Calculated density and mean nearest-neighbour distance for crystals that contain strontium

For 12 crystals that contain strontium, the density and mean nearest-neighbour distance were calculated with MACE-MPA-0 using MACE, and the results are collected below. The column for the mean atomic mass is taken from the formula rather than from the calculations.

| crystal | density (g/cm³) | mean atomic mass (u) | mean nearest-neighbour distance (Å) |
|---|---|---|---|
| SrCaCd4Sb4 (P-3m1) | 5.8 | 106.4 | 2.9980 |
| SrZn2Sb2 (P-3m1) | 5.5 | 92.4 | 2.8560 |
| Sr3LaSi8 (C222) | 3.9 | 52.2 | 2.6152 |
| SrPb2TeO6 (Fm-3m) | 7.5 | 72.6 | 2.2044 |
| Ba3SrTa2In2O12 (I4mm) | 7.2 | 64.2 | 2.1954 |
| Ba2SrWO6 (R-3) | 6.4 | 64.2 | 2.1695 |
| SrNiO2 (Cmcm) | 5.3 | 44.6 | 2.1187 |
| Sr2CrO4 (I4/mmm) | 5.1 | 41.6 | 2.1084 |
| SrCaZrTiO6 (P4_2/m) | 4.6 | 36.3 | 2.1057 |
| SrBeO2 (Cmcm) | 4.7 | 32.2 | 1.9140 |
| Sr3V2O8 (R-3m) | 4.3 | 37.9 | 1.9123 |
| Ba2SrSi6N2O12 (P3) | 3.9 | 32.6 | 1.7830 |

Crystals with a higher mean atomic mass mostly have a larger mean nearest-neighbour distance as well. It does not hold for Ba3SrTa2In2O12 and Sr3LaSi8. Here the crystal with the higher mean atomic mass, Ba3SrTa2In2O12 (64.2 u against 52.2 u), is also the one whose mean nearest-neighbour distance is smaller (2.1954 Å against 2.6152 Å).